Calculated lattice parameter a and formation energy for crystals of space group P4/m that contain germanium

The following table gives lattice parameter a and formation energy for 10 crystals of space group P4/m that contain germanium, as calculated by VASP at the PBE level. The mean atomic mass listed for each crystal follows directly from its formula.

```
crystal        a (Å)  mean atomic mass (u)  formation energy (eV/atom)
Dy7V4InGe12   10.818                 96.99                      -0.511
Pr7InFe4Ge12  10.704                 91.51                      -0.578
Dy7Mn4HgGe12  10.564                101.23                      -0.560
Ca7Fe4Ge13    10.422                 60.34                      -0.413
Ca7Ni4Ge13    10.387                 60.81                      -0.512
Dy7InCo4Ge12  10.375                 98.32                      -0.683
Ho7InCo4Ge12  10.353                 99.03                      -0.676
Tm7InCo4Ge12  10.303                100.19                      -0.658
Tm7InNi4Ge12  10.295                100.15                      -0.667
Cs2GePbI6      8.626                130.71                      -1.039
```

Lattice parameter a and formation energy tend to rise together across the table. One exception: lattice parameter a is 10.704 Å for Pr7InFe4Ge12 and 10.422 Å for Ca7Fe4Ge13, while formation energy is -0.578 eV/atom for Pr7InFe4Ge12 and -0.413 eV/atom for Ca7Fe4Ge13, so the formation energy of Pr7InFe4Ge12 is lower despite its larger lattice parameter a. Likewise, Dy7InCo4Ge12 (lattice parameter a 10.375 Å, formation energy -0.683 eV/atom) and Tm7InCo4Ge12 (lattice parameter a 10.303 Å, formation energy -0.658 eV/atom) do not follow the tendency: Dy7InCo4Ge12 has the larger lattice parameter a, but its formation energy is lower. The largest value of lattice parameter a belongs to Dy7V4InGe12 (10.818 Å), the smallest to Cs2GePbI6 (8.626 Å). Similar lattice parameter a does not imply similar formation energy: Ca7Fe4Ge13 has 10.422 Å and -0.413 eV/atom, Dy7InCo4Ge12 has 10.375 Å and -0.683 eV/atom.